### Comparing formation energy and elastic constant C33 in crystals that contain barium

Here we look at 7 crystals that contain barium. For each one, the table gives the formation energy and elastic constant C33, calculated with PBEsol using VASP.

| crystal | structure | formation energy (eV/atom) | C33 (GPa) |
|---|---|---|---|
| BaCd2P2 | P-3m1 | −0.62 | 99.70 |
| BaLi2Ta2O7 | I4/mmm | −2.88 | 96.30 |
| Ba3SeS2 | P-6m2 | −2.07 | 83.46 |
| BaW2O6 | P-31m | −2.32 | 82.10 |
| BaSrIN | R3m | −1.21 | 80.80 |
| BaClF | P4/nmm | −3.34 | 68.14 |
| BaMg4 | I4/mmm | 0.02 | 38.69 |

Of all the crystals in the table, BaMg4 has the highest formation energy, at 0.02 eV/atom, and BaClF has the lowest formation energy, at −3.34 eV/atom. In this table, the formation energy and the elastic constant C33 do not seem to be related in any clear way.